# Computed densities of states near the Fermi level of crystals of space group I4/mcm

For 9 crystals of space group I4/mcm, the densities of states near the Fermi level given here come from LDA (VWN) calculations run in FLEUR MaX-R8.1. The geometries were relaxed with PBEsol prior to these calculations. The mean atomic mass needs no calculation of the crystal and is derived from the formula alone.

| crystal | mean atomic mass (u) | DOS within 0.2 eV of the Fermi level (states/eV per atom) |
|---|---|---|
| Co2Cu | 60.47 | 1.155 |
| CuPt2 | 151.24 | 1.071 |
| Zr2Ni | 80.38 | 1.030 |
| Ta2Ni | 140.20 | 1.004 |
| MnSn2 | 97.45 | 0.606 |
| Ni2B | 42.73 | 0.599 |
| ZnCdTe2 | 108.25 | 0.556 |
| ZnPbTe2 | 131.94 | 0.506 |
| ZnGeTe2 | 98.30 | 0.400 |

Knowing the mean atomic mass of a crystal here says little about its density of states near the Fermi level. Co2Cu has the highest density of states near the Fermi level in the table (1.155 states/eV per atom), and ZnGeTe2 has the lowest density of states near the Fermi level (0.400 states/eV per atom). Averaged over the 3 crystals that contain tellurium, the density of states near the Fermi level is 0.487 states/eV per atom, compared with 0.911 states/eV per atom for the rest.